Calculations with MACE-MPA-0 in MACE gave the volume per atom and elastic constant C44 shown here. The set covers 9 crystals that contain aluminium.

| crystal | volume per atom (Å³) | C44 (GPa) |
|---|---|---|
| Al3InO6 (R-3) | 9.8 | 88.67 |
| Sc5AlN6 (P-3m1) | 11.0 | 143.21 |
| Mg2AlInO5 (P6_3/mmc) | 11.7 | 51.30 |
| AlBAsN (P3m1) | 12.7 | 58.86 |
| Al2NiCu (P4mm) | 13.0 | 78.84 |
| Al4CuPt3 (R3) | 14.4 | 58.78 |
| Zr3Al2MoN2 (P3m1) | 15.7 | 81.48 |
| Al2Ga3Bi2P3 (R3m) | 25.5 | 20.47 |
| BaAl2 (cubic Laves) | 25.9 | 27.37 |

Of all entries, Sc5AlN6 shows the highest elastic constant C44, 143.21 GPa. At the other end is Al2Ga3Bi2P3, with 20.47 GPa. A larger volume per atom usually goes with a lower elastic constant C44 in this table. Compare Zr3Al2MoN2 and Mg2AlInO5. Zr3Al2MoN2 has the larger volume per atom, 15.7 Å³ against 11.7 Å³. Its elastic constant C44, 81.48 GPa, is still higher than the 51.30 GPa of Mg2AlInO5. Mean elastic constant C44: 94.52 GPa for the 3 crystals that contain nitrogen, 54.24 GPa for the others.